Overview of elastic constant C11 and mean nearest-neighbour distance in crystals of space group R-3m

This table collects calculated elastic constant C11 and mean nearest-neighbour distance for 12 crystals of space group R-3m. The calculations used vdW-DF-cx and were carried out in SIESTA.

| crystal | C11 (GPa) | mean nearest-neighbour distance (Å) |
|---|---|---|
| CuScO2 | 214.02 | 1.91 |
| GaS | 102.98 | 2.37 |
| NiCl2 | 99.01 | 2.38 |
| MgZnSe2 | 126.12 | 2.70 |
| Sb2S3 | 101.53 | 2.74 |
| SnSe2 | 97.76 | 2.76 |
| MgCdSe2 | 120.47 | 2.78 |
| MgHgSe2 | 92.24 | 2.80 |
| Sn2SeS | 95.37 | 2.95 |
| Pb2SeS | 93.33 | 3.01 |
| SnTe2 | 61.32 | 3.03 |
| Sb2Te3 | 86.38 | 3.07 |

In general, a higher elastic constant C11 goes with a smaller mean nearest-neighbour distance in this table. The tendency does not hold for MgCdSe2 and NiCl2. Although MgCdSe2 has a higher elastic constant C11 (120.47 GPa against 99.01 GPa), its mean nearest-neighbour distance is larger (2.78 Å against 2.38 Å). Moving down the group in MgZnSe2 126.12 GPa, MgCdSe2 120.47 GPa, MgHgSe2 92.24 GPa, the elastic constant C11 drops steadily.